## Table of net spin moment per atom and formation energy for crystals of four elements

The table lists the net spin moment per atom and formation energy of 15 crystals of four elements, calculated with PBE+U in VASP. No calculation is involved in the mean atomic mass. It is fixed by the formula.

| crystal | mean atomic mass (u) | net moment per atom (μB) | formation energy (eV/atom) |
|---|---|---|---|
| EuGd2Ta2O9 (I4/mmm) | 69.45 | 1.50 | −3.54 |
| LiGdS2O8 (P-4n2) | 29.69 | 0.58 | −2.40 |
| MnCr2Cd2O8 (Cm) | 39.36 | 0.54 | −1.68 |
| Na2CrPtF7 (Cc) | 38.73 | 0.46 | −2.46 |
| NaMnSn2F11 (C2/m) | 34.96 | 0.33 | −2.89 |
| NaMnSn3O8 (Cm) | 43.23 | 0.31 | −2.03 |
| La2Cr2GeO9 (C2/m) | 42.75 | 0.29 | −2.76 |
| MgVPtO4 (Imma) | 47.76 | 0.22 | −1.94 |
| Mg3CoSi2O8 (Imma) | 22.57 | 0.21 | −2.92 |
| Cs2RbVF6 (P-1) | 51.62 | 0.20 | −3.18 |
| Rb2Ni3PdO6 (C2/m) | 45.79 | 0.17 | −1.16 |
| Mn2InAgO6 (C2/c) | 42.86 | 0.00 | −1.56 |
| TaNiAgO4 (P4_322) | 58.79 | 0.00 | −1.95 |
| KCrSiO4 (P2_1) | 26.17 | 0.00 | −2.57 |
| Sr2CrAsO6 (Fm-3m) | 39.82 | 0.00 | −2.57 |

Formation energy and net spin moment per atom show no consistent trend with respect to each other here.